The table lists the work function and density of states near the Fermi level of 7 films that contain molybdenum. All values were calculated with PBEsol in GPAW 26.7.0. Before these calculations, the structures were relaxed with another method. That method was LDA.

```
crystal         crystal structure                     film  work function (eV)  DOS within 0.2 eV of the Fermi level (states/eV per atom)
Nb2W3Mo2(100)                C2/m                    9.9 Å                 3.9                                                      0.753
Ta5W7Mo2(100)                   –  11 Å, Mo at the surface                 4.1                                                      1.224
Mo3P2C(10-10)                   –    8 Å, C at the surface                 4.3                                                      0.625
TaMoN2(10-10)               P-3m1                    9.9 Å                 4.3                                                      0.391
MoSiC2(11-20)              P6_3mc                    7.7 Å                 4.7                                                      0.512
Mo3AsP2(10-10)                  –   8 Å, As at the surface                 4.7                                                      0.606
MoP(11-20)                WC type                    4.8 Å                 4.8                                                      0.419
```

Where the density of states near the Fermi level is higher, the work function is usually smaller. MoSiC2(11-20) and TaMoN2(10-10) form an exception. MoSiC2(11-20) has the higher density of states near the Fermi level of the two, with 0.512 states/eV per atom against 0.391 states/eV per atom. Its work function, however, is larger, with 4.7 eV against 4.3 eV. The mean work function is 4.6 eV for the 3 crystals that contain phosphorus. It is 4.2 eV for all other crystals.